Ionisation energy and band gap of films that contain silver from calculation

I ran HISS calculations in the unnamed plane-wave code for 9 films that contain silver, and the table gives the ionisation energy and band gap that came out of them. For the structures themselves I relied on a prior relaxation with HSE06.

```json
[
  {"crystal": "GaAg2BS4(100)", "crystal structure": "I-4", "film": "13.7 Å", "ionisation energy (eV)": 6.684, "band gap (eV)": 2.630},
  {"crystal": "AlAgO2(10-10)", "crystal structure": "P6_3/mmc", "film": "7.5 Å", "ionisation energy (eV)": 6.218, "band gap (eV)": 3.162},
  {"crystal": "AlAgHg2S4(100)", "crystal structure": "I-42m", "film": "8.6 Å", "ionisation energy (eV)": 7.329, "band gap (eV)": 2.931},
  {"crystal": "BeAg2SnS4(100)", "crystal structure": "I-4", "film": "8.4 Å", "ionisation energy (eV)": 6.098, "band gap (eV)": 2.753},
  {"crystal": "Ag3AsS4(100)", "crystal structure": "Pmn2_1", "film": "7.7 Å", "ionisation energy (eV)": 6.874, "band gap (eV)": 3.204},
  {"crystal": "Ag2GeTeS2(010)", "crystal structure": "Imm2", "film": "5.9 Å", "ionisation energy (eV)": 5.838, "band gap (eV)": 1.608},
  {"crystal": "InAg2BS4(100)", "crystal structure": "I-4", "film": "11.1 Å", "ionisation energy (eV)": 5.970, "band gap (eV)": 2.701},
  {"crystal": "Ag2SeO4(001)", "crystal structure": "Fddd", "film": "6.3 Å", "ionisation energy (eV)": 8.613, "band gap (eV)": 4.042},
  {"crystal": "Ag2SiSe3(100)", "crystal structure": "Cmc2_1", "film": "12.0 Å", "ionisation energy (eV)": 6.340, "band gap (eV)": 2.581}
]
```

The largest band gap in the table belongs to Ag2SeO4(001), at 4.042 eV, and the smallest to Ag2GeTeS2(010), at 1.608 eV. Crystals with a larger band gap mostly have a higher ionisation energy as well. Compare AlAgO2(10-10) with GaAg2BS4(100). Although AlAgO2(10-10) has the larger band gap, 3.162 eV against 2.630 eV, its ionisation energy of 6.218 eV is lower than that of GaAg2BS4(100), 6.684 eV. Of the crystals in the table, 6 contain sulfur. Their mean band gap is 2.638 eV, while the others average 3.262 eV.